The table below gives the volume per atom, density and band gap of 10 crystals that contain tin, calculated with HSE06+D3(BJ) in the unnamed code.

```
crystal           structure  volume per atom (Å³)  density (g/cm³)  band gap (eV)
SnAs2H22C16Br6F2        P-1                13.506              2.5          3.060
SnS2              CdI2 type                21.761              4.7          2.211
Sn4TeS7                Fmm2                26.095              4.4          1.114
Sn3SeS5                  R3                22.266              4.9          1.971
SnS2               P4_2/nmc                24.787              4.1          2.091
SnS2                   R-3m                21.784              4.6          2.161
SnS2               P6_3/mmc                21.551              4.7          0.822
SnO2              CdI2 type                12.967              6.4          3.793
SnF4                   C2/c                11.053              5.9          5.029
SnH9C3I              P2_1/m                13.304              2.6          5.001
```

Compare volume per atom and band gap and you find that the larger the volume per atom, the smaller the band gap, in most but not all cases. The tendency does not hold everywhere. Take SnS2 (P4_2/nmc) and SnS2 (P6_3/mmc): SnS2 (P4_2/nmc) has the larger volume per atom, 24.787 Å³ against 21.551 Å³, but its band gap of 2.091 eV is larger than the 0.822 eV of SnS2 (P6_3/mmc). The largest volume per atom in the table belongs to Sn4TeS7, at 26.095 Å³, and the smallest to SnF4, at 11.053 Å³.